# Calculated substitution energy and distance to the site's neighbours, point defects in crystals that contain lanthanum

This entry records the substitution energy and distance to the site's neighbours of 17 point defects in crystals that contain lanthanum. The values came from SevenNet-0 calculations run in SevenNet 0.13.0.

| crystal | crystal structure | defect | substitution energy (eV) | mean distance to neighbours (Å) |
|---|---|---|---|---|
| LaCu2Si2 | I4/mmm | As-doped, cell of 25 atoms | -0.4 | 2.53 |
| LaC2 | I4/mmm | B-doped, cell of 24 atoms | 0.5 | 1.42 |
| SrLaGaO4 | I4mm | Si-doped, cell of 35 atoms | -1.7 | 1.83 |
| LaAl3Au | I4mm | Si-doped, cell of 25 atoms | 0.1 | 2.58 |
| La3Y | P6_3/mmc | Sr-doped, cell of 24 atoms | 0.5 | 3.83 |
| LaCl3 | P6_3/m | Br-doped, cell of 24 atoms | 0.5 | 3.39 |
| LaYAl2O6 | Imm2 | Pb-doped, cell of 40 atoms | 8.3 | 2.17 |
| LaLuTa2O8 | C2 | Hf-doped, cell of 24 atoms | 0.4 | 2.02 |
| La2PN | R-3m | O-doped, +1% biaxial strain in the (0001) plane, cell of 28 atoms | -3.2 | 2.79 |
| La2MgZn3Al4 | P-4m2 | Hg-doped, cell of 30 atoms | 0.3 | 2.73 |
| LaRu4P12 | Im-3 | Co-doped, cell of 34 atoms | 0.3 | 2.29 |
| KLaRu2O6 | Amm2 | Ta-doped, cell of 30 atoms | -6.4 | 2.02 |
| La2O3 | Ia-3 | Ba-doped, cell of 40 atoms | 3.3 | 2.69 |
| La2Al7Cu | P4mm | Fe-doped, cell of 40 atoms | 0.3 | 2.35 |
| LaNiBN | P4/nmm | Fe-doped, cell of 32 atoms | 0.6 | 2.10 |
| LaScPd6 | P4/mmm | In-doped, cell of 32 atoms | 0.0 | 2.90 |
| LaLuO3 | P3m1 | Sc-doped, cell of 30 atoms | 0.5 | 2.06 |

Across these crystals, the distance to the site's neighbours showed no clear dependence on the substitution energy. At the top of the range for distance to the site's neighbours stood Sr-doped La3Y with 3.83 Å, and at the bottom stood B-doped LaC2 with 1.42 Å.